Indium-doped crystals that contain germanium compared by substitution energy and distance to the site's neighbours

The table below lists the substitution energy and distance to the site's neighbours of 7 indium-doped crystals that contain germanium. All values were calculated with PBEsol in GPAW 26.7.0.

| crystal | crystal structure | defect | substitution energy (eV) | mean distance to neighbours (Å) |
|---|---|---|---|---|
| GaGeSbTe4 | – | In-doped, sheet, cell of 28 atoms | −0.52 | 2.85 |
| GeSe2 | – | In-doped, sheet, cell of 36 atoms | −0.11 | 2.71 |
| SiGe7 | P3m1 | In-doped, cell of 32 atoms | 0.57 | 2.55 |
| Si7Ge9 | P3m1 | In-doped, cell of 48 atoms | 0.87 | 2.55 |
| Li2ZnGe | F-43m | In-doped, cell of 32 atoms | 1.06 | 2.79 |
| GeO2 | P4_2/mnm | In-doped, cell of 24 atoms | 2.93 | 2.08 |
| ZrHfGe2O8 | I-4m2 | In-doped, cell of 36 atoms | 4.19 | 1.96 |

- As a general tendency, the substitution energy is lower where the distance to the site's neighbours is larger.
- Here is one case that does not fit: the distance to the site's neighbours is 2.79 Å for In-doped Li2ZnGe and 2.55 Å for In-doped SiGe7, while the substitution energy is 1.06 eV for In-doped Li2ZnGe and 0.57 eV for In-doped SiGe7, so In-doped Li2ZnGe has the higher substitution energy of the two.
- The distance to the site's neighbours runs from 1.96 Å for In-doped ZrHfGe2O8 up to 2.85 Å for In-doped GaGeSbTe4.